For 15 crystals that contain aluminium, the table gives the density and formation energy as PBE+D3(BJ) calculations in CP2K yield them.

```
crystal        structure  density (g/cm³)  formation energy (eV/atom)
ZnAlCuSb2           Pmmm             6.27                        0.26
AlIn4B3Sb4As4       Imm2             5.52                        0.24
MgAl2               Cmcm             2.44                        0.06
Al3GaAu2            Pmmm             8.10                       −0.07
AlGaIn2Sb4         P-4m2             5.24                       −0.07
AlGa3In2As6           Cm             5.11                       −0.26
AlIn3N4             P3m1             6.10                       −0.29
Sr2Al5Ga3             P2             4.06                       −0.31
AlIn2Te2S2          P3m1             4.96                       −0.45
Al4As3P            P-4m2             3.41                       −0.48
AlGa2AsN2          I-4m2             5.21                       −0.52
AlGaIn2O4          P-3m1             6.49                       −1.83
AlGa2InO6             R3             6.08                       −2.06
AlHO2               Pnnm             3.57                       −2.34
LuAl2GaO6             R3             6.50                       −2.82
```

Across the table, the formation energy and the density appear unrelated. MgAl2 has the lowest density of the set and Al3GaAu2 the highest, with 2.44 g/cm³ and 8.10 g/cm³.